Here you will find 11 point defects in crystals that contain titanium together with their defect formation energy, density of states near the Fermi level, outward shift of the neighbours and maximum shift of a host atom. Every value comes from a PBEsol calculation run in the unnamed code.

```
crystal      crystal structure                                                                               defect  defect formation energy (eV)  DOS within 0.4 eV of the Fermi level (states/eV per atom)  mean outward shift of neighbours (Å)  max. shift of a host atom (Å)
ZrTiN2                  P4/mmm                                                         Ti vacancy, cell of 31 atoms                         3.101                                                        0.4                                  0.12                           0.12
HfTiN                     Cmmm                                                  Ti-on-Hf antisite, cell of 24 atoms                         0.036                                                        0.5                                 -0.06                           0.08
HfTi3CN3                   R3m  N vacancy (site 3 of 3), +4.5% biaxial strain in the (0001) plane, cell of 31 atoms                         2.979                                                        0.4                                  0.06                           0.10
ZrTi2N3                  P-3m1                                                         Zr vacancy, cell of 23 atoms                         3.186                                                        0.4                                  0.04                           0.09
ZrHf2TiC2N2             P4/mmm                                                         Ti vacancy, cell of 31 atoms                         4.742                                                        0.2                                  0.14                           0.15
Zr3TiPt4Si4                 Pm              Ti-on-Zr antisite (next to 6 Pt, 5 Si, 2 Ti and 2 Zr), cell of 24 atoms                         0.554                                                        0.4                                 -0.02                           0.06
Hf2Ti3CN4                 R-3m                                           Ti vacancy (site 2 of 2), cell of 39 atoms                         4.030                                                        0.3                                  0.08                           0.09
Ti                         hcp                                                         Ti vacancy, cell of 35 atoms                         2.188                                                        1.2                                 -0.02                           0.05
TiWO4                     Pnc2                                   O vacancy (next to 1 Ti and 2 W), cell of 23 atoms                         5.217                                                        0.5                                 -0.12                           0.30
Ti4Si3Ge                  P2/m                                           Si vacancy (site 1 of 3), cell of 31 atoms                         2.385                                                        0.7                                 -0.02                           0.11
HfTiSi4                 P2_1/m                                                         Hf vacancy, cell of 23 atoms                         3.385                                                        0.3                                 -0.11                           0.18
```

The largest maximum shift of a host atom in this set belongs to the O vacancy in TiWO4 (0.30 Å). The smallest belongs to the Ti vacancy in Ti (0.05 Å). Looking at maximum shift of a host atom and defect formation energy side by side, most crystals with a larger maximum shift of a host atom also show a higher defect formation energy. The trend does not hold for the Ti vacancy in ZrTiN2 and the Ti vacancy in Hf2Ti3CN4. The Ti vacancy in ZrTiN2 has a larger maximum shift of a host atom than the Ti vacancy in Hf2Ti3CN4 (0.12 Å and 0.09 Å). Its defect formation energy of 3.101 eV is still lower than the 4.030 eV of the Ti vacancy in Hf2Ti3CN4. The Si vacancy in Ti4Si3Ge likewise does not follow the tendency when set against the Zr vacancy in ZrTi2N3. With 0.11 Å, its maximum shift of a host atom is larger than the 0.09 Å of the Zr vacancy in ZrTi2N3, while its defect formation energy is lower, at 2.385 eV compared with 3.186 eV. The defects are neutral, and their energies are for atoms exchanged with the pure elements.